# Computed distance to the site's neighbours and gap between filled and empty levels of chromium-doped crystals

The values of distance to the site's neighbours and gap between filled and empty levels in the table come from r2SCAN+rVV10 calculations in the unnamed plane-wave code on 10 chromium-doped crystals.

| crystal | crystal structure | defect | mean distance to neighbours (Å) | gap between filled and empty levels (eV) |
|---|---|---|---|---|
| WMoTe4 | Cm | Cr-doped, cell of 36 atoms | 2.6802 | 0.431 |
| WTe2 | P6_3/mmc | Cr-doped, cell of 24 atoms | 2.6493 | 0.690 |
| ZnS | P6_3mc | Cr-doped, cell of 36 atoms | 2.3742 | 0.000 |
| MoS2 | P6_3/mmc | Cr-doped, cell of 24 atoms | 2.3243 | 0.665 |
| ZnSnP2 | I-42d | Cr-doped, cell of 32 atoms | 2.3151 | 0.447 |
| Cs2SnCl6 | Fm-3m | Cr-doped, cell of 36 atoms | 2.3045 | 0.000 |
| CaF2 | fluorite | Cr-doped, cell of 24 atoms | 2.2894 | 1.514 |
| Ca2VO3 | C2/m | Cr-doped, cell of 48 atoms | 2.2159 | 1.073 |
| MnSnO3 | R-3 | Cr-doped, cell of 40 atoms | 2.0022 | 0.000 |
| GaN | zinc blende | Cr-doped, cell of 54 atoms | 1.9484 | 0.000 |

We find no clear link between the gap between filled and empty levels and the distance to the site's neighbours in this set. Averaged over the 3 crystals that contain tin, the gap between filled and empty levels comes to 0.149 eV, against 0.625 eV for the rest.